We calculated the Debye temperature, mean nearest-neighbour distance and shear modulus of 19 crystals that contain nitrogen with SevenNet-0, using SevenNet. The results are listed below.

```
crystal         structure  elastic Debye temperature (K)  mean nearest-neighbour distance (Å)  shear modulus (GPa)
NaNO3                R-3c                         331.67                                1.502                11.90
BeGeN2              I-42d                         766.13                                1.802               115.95
MgGeN2              I-42d                         593.77                                1.942                72.28
V6CN2               P-31m                         530.09                                2.012                71.84
Hf2N2O             I4/mmm                         241.39                                2.027                26.30
Li3IrN              Pm-3m                         250.16                                2.093                18.97
Ti4TaN5              Immm                         624.29                                2.122               119.91
HfN           zinc blende                         238.85                                2.126                32.56
VMo2N3              P-6m2                         544.92                                2.133                97.61
Hf3Ta2WN6             P-6                         313.96                                2.146                61.44
Mg2TaN3              C2/m                         512.91                                2.147                81.00
HfVN2              P4/mmm                         365.63                                2.149                57.31
Nb3W3C2N4              Cm                         322.15                                2.158                52.21
Zr6Hf4VAlN12           C2                         469.98                                2.194                90.90
Al6P5N               C222                         482.30                                2.195                35.95
Ta2WN3               Amm2                         443.16                                2.213               129.75
Sr2TiN2F2          I4/mmm                         402.56                                2.252                40.73
ZrHf3N4             Pm-3m                         417.77                                2.279                97.06
Y3InPN3            P4/mmm                         441.78                                2.497                65.66
```

There is a tendency for the Debye temperature to be higher when the shear modulus is higher. The tendency does not hold for Ta2WN3 and MgGeN2. Although Ta2WN3 has a higher shear modulus (129.75 GPa against 72.28 GPa), its Debye temperature of 443.16 K is lower than the 593.77 K of MgGeN2. Of all entries, Ta2WN3 has the highest shear modulus (129.75 GPa) and NaNO3 the lowest shear modulus (11.90 GPa).